Scope: 8 crystals that contain selenium. Quantities: band gaps. Method: LDA (VWN), run in FLEUR. The geometries used here come from an earlier relaxation with r2SCAN+rVV10. Unlike the other columns, the mean atomic mass is fixed by the formula alone. LDA (VWN) usually gives band gaps smaller than measured values.

```
crystal    structure  band gap (eV)  mean atomic mass (u)
Pb2TeSe       Pmn2_1           0.41                   155
PbSe            Cmcm           0.71                   143
Hf2TeSe2S       P3m1           0.00                   112
SnPbSeS         Amm2           0.52                   109
SnSe2         I4/mcm           0.00                    92
SnSe2      CdI2 type           0.49                    92
GeSnSeS       P2_1/m           0.76                    76
NiSe2           Pa-3           0.00                    72
```

Averaged over the 3 crystals that contain lead, the band gap is 0.55 eV. Over the remaining crystals it is 0.25 eV. The band gap does not follow the mean atomic mass in any clear way here.